Status of the lattice parameter a, lattice parameter b, bulk modulus and Poisson's ratio calculations for crystals of space group Pmmm that contain rhodium

So far I have finished 10 crystals of space group Pmmm that contain rhodium. The table shows their lattice parameter a, lattice parameter b, bulk modulus and Poisson's ratio, all calculated with SevenNet-0 in SevenNet.

```
crystal,a (Å),b (Å),bulk modulus (GPa),Poisson's ratio
AlRhRu,2.84,4.1978,190.8,0.4133
AlRhMo,2.84,4.1206,159.2,0.4205
AlCoRh,2.86,4.1099,135.9,0.3831
MnInNiRh,3.48,4.0770,143.4,0.3917
MnGaNiRh,3.44,3.9522,139.3,0.3732
TiCoRhRu,3.54,3.8906,211.7,0.4074
TiTaCo2Rh2Ru2,3.72,3.8539,235.6,0.3921
NiPtRhRu,3.76,3.7537,253.4,0.3661
FeCoPtRh,3.68,3.7376,165.4,0.3088
Fe2Ni5Rh,3.56,3.6128,174.4,0.3533
```

AlRhMo comes out with the highest Poisson's ratio in the table, 0.4205, while the lowest Poisson's ratio, 0.3088, belongs to FeCoPtRh. Broadly, a crystal with a larger lattice parameter b also has a higher Poisson's ratio in these results. The trend does not hold for AlCoRh and TiCoRhRu. Although the lattice parameter b of AlCoRh is larger (4.1099 Å compared with 3.8906 Å), its Poisson's ratio of 0.3831 is lower than the 0.4074 of TiCoRhRu. I split the table: the mean Poisson's ratio is 0.4056 for the 3 crystals that contain aluminium and 0.3704 for the remaining ones.